## Calculated formation energy and Poisson's ratio for crystals that contain tin

Here we look at 18 crystals that contain tin. For each one, the table gives the formation energy and Poisson's ratio as calculated with LDA using CP2K.

```
crystal     structure  formation energy (eV/atom)  Poisson's ratio
SnO            P4/nmm                     -1.3872            0.220
TiSnSeS3         P3m1                     -0.9061            0.236
TiSn3S8          R-3m                     -0.6887            0.244
SnS         rock salt                     -0.4812            0.271
SnPb2TeS2        C2/c                     -0.4441            0.265
Sn3Se2S          Immm                     -0.4103            0.255
SnBiSbTe4      P2_1/m                     -0.1851            0.232
GeSnTeSe       P4/mmm                     -0.1817            0.231
Ni2Sn        P6_3/mmc                     -0.0888            0.393
CdSnSb2         I-42d                     -0.0006            0.303
Ge3Sn           P-4m2                      0.0491            0.220
SiGe4Sn5           Cm                      0.0671            0.229
Si4Ge6SnPb       Pmm2                      0.0813            0.218
SiGe2Sn          Pmm2                      0.0822            0.223
Si5GeSn2         Amm2                      0.0885            0.229
Si3SnC4         P-43m                      0.0988            0.183
Si4GeSn3           Cm                      0.1688            0.256
Sn3P4          P6_3/m                      0.2946            0.351
```

A quick scan shows that the Poisson's ratio ranges from 0.183 for Si3SnC4 up to 0.393 for Ni2Sn. In this set of crystals, the Poisson's ratio does not tell us much about the formation energy. The two show no clear connection.